Calculations with Quantum ESPRESSO at the PBE level have now been completed for 7 films that contain magnesium, and the table gives their band gap, mean nearest-neighbour distance and ionisation energy.

\begin{tabular}{lrrrrr}
\hline
crystal & crystal structure & film & band gap (eV) & mean nearest-neighbour distance (Å) & ionisation energy (eV) \\
\hline
MgZn4S5(11-20) & R3m & 5.8 Å & 2.7 & 2.3054 & 6.17 \\
MgZn4CdO6(010) & Cm & 10.0 Å & 1.4 & 1.9674 & 6.35 \\
MgZnCdTe3(11-20) & P3m1 & 4.5 Å & 2.3 & 2.6808 & 5.58 \\
MgO(100) & P4\_2/mnm & 11.1 Å & 3.0 & 1.9240 & 5.48 \\
MgCu2O3(100) & Pmmn & 8.1 Å & 0.2 & 1.9019 & 4.57 \\
MgZn2CdO4(010) & Cm & 5.1 Å & 1.5 & 1.9517 & 5.77 \\
MgSiN2(010) & Pna2\_1 & 13.0 Å & 3.0 & 1.8093 & 5.48 \\
\hline
\end{tabular}

Crystals with a higher ionisation energy mostly have a larger mean nearest-neighbour distance as well, though not in every case. Against this trend, MgZn4CdO6(010) has a higher ionisation energy than MgZnCdTe3(11-20) (6.35 eV and 5.58 eV), but its mean nearest-neighbour distance of 1.9674 Å is smaller than the 2.6808 Å of MgZnCdTe3(11-20).